Each of the 10 films with (11-20) faces in this table has its ionisation energy, band gap and electron affinity given, calculated with PBEsol+D3(BJ) in GPAW. All structures were first relaxed with r2SCAN. The calculations here then started from them.

```
crystal,crystal structure,film,ionisation energy (eV),band gap (eV),electron affinity (eV)
AlInSbP(11-20),R3m,10.7 Å,4.936,0.827,4.109
MgBeSe2(11-20),P3m1,11.6 Å,5.822,2.854,2.968
CdSe(11-20),wurtzite,8.6 Å,5.883,1.570,4.314
Al2InP3(11-20),P3m1,4.0 Å,5.790,2.190,3.600
AlBN2(11-20),P3m1,4.3 Å,5.007,1.916,3.091
ZnCdSe2(11-20),P3m1,6.2 Å,5.872,1.890,3.981
In2SbAs(11-20),R3m,8.9 Å,4.764,0.713,4.051
GaInSbP(11-20),P3m1,4.2 Å,5.272,1.375,3.897
MgHg2S3(11-20),P3m1,8.2 Å,5.944,1.341,4.604
InBP2(11-20),R3m,5.4 Å,4.213,0.196,4.017
```

Crystals with a larger electron affinity mostly have a smaller band gap. CdSe(11-20) and InBP2(11-20) go against this. CdSe(11-20) has the larger electron affinity, 4.314 eV to 4.017 eV, while its band gap of 1.570 eV is larger than the 0.196 eV of InBP2(11-20). ZnCdSe2(11-20) (electron affinity 3.981 eV) and InBP2(11-20) (electron affinity 4.017 eV) are nearly level in electron affinity. In band gap they differ clearly, 1.890 eV against 0.196 eV.